Collected below are 6 iron-doped crystals that contain tellurium and their distance to the site's neighbours and maximum atomic spin moment, each value the result of a PBEsol calculation in the unnamed plane-wave code.

```
crystal   crystal structure                             defect  mean distance to neighbours (Å)  max. spin moment of an atom (μB)
MnTe              NiAs type         Fe-doped, cell of 36 atoms                           2.8155                             3.742
MgTe               wurtzite         Fe-doped, cell of 48 atoms                           2.6204                             3.257
CdTe               wurtzite         Fe-doped, cell of 36 atoms                           2.6021                             3.183
ZnTe               wurtzite         Fe-doped, cell of 36 atoms                           2.5796                             3.139
SnSb2Te4                  –  Fe-doped, sheet, cell of 28 atoms                           2.8024                             3.059
InTe              rock salt         Fe-doped, cell of 32 atoms                           2.7500                             2.661
```

Knowing the distance to the site's neighbours of a crystal here says little about its maximum atomic spin moment. Looking at distance to the site's neighbours alone, Fe-doped MnTe leads with 2.8155 Å, and Fe-doped ZnTe trails with 2.5796 Å.